**Sheets that contain sulfur and their computed interlayer binding energy and density of states near the Fermi level**

We computed interlayer binding energy and density of states near the Fermi level with PBE+D3(BJ) in GPAW for 6 sheets that contain sulfur, and the table gives the results.

| crystal | form | binding energy of the two layers (J/m²) | DOS within 0.2 eV of the Fermi level (states/eV per atom) |
|---|---|---|---|
| NbSO | turned 180°, O over S | 0.34 | 1.194 |
| TaS2 | parallel, S over a hollow | 0.52 | 0.738 |
| VS2 | parallel, S over a deeper S | 0.59 | 0.707 |
| TaTeS | parallel, S over S | 0.65 | 0.705 |
| HfTeS | parallel, S over Te | 0.28 | 0.323 |
| Al2CuS4 | parallel, S over S | 0.54 | 0.298 |

For the density of states near the Fermi level, the extremes are NbSO (1.194 states/eV per atom) and Al2CuS4 (0.298 states/eV per atom). In this table, the interlayer binding energy and the density of states near the Fermi level show no clear relation to each other.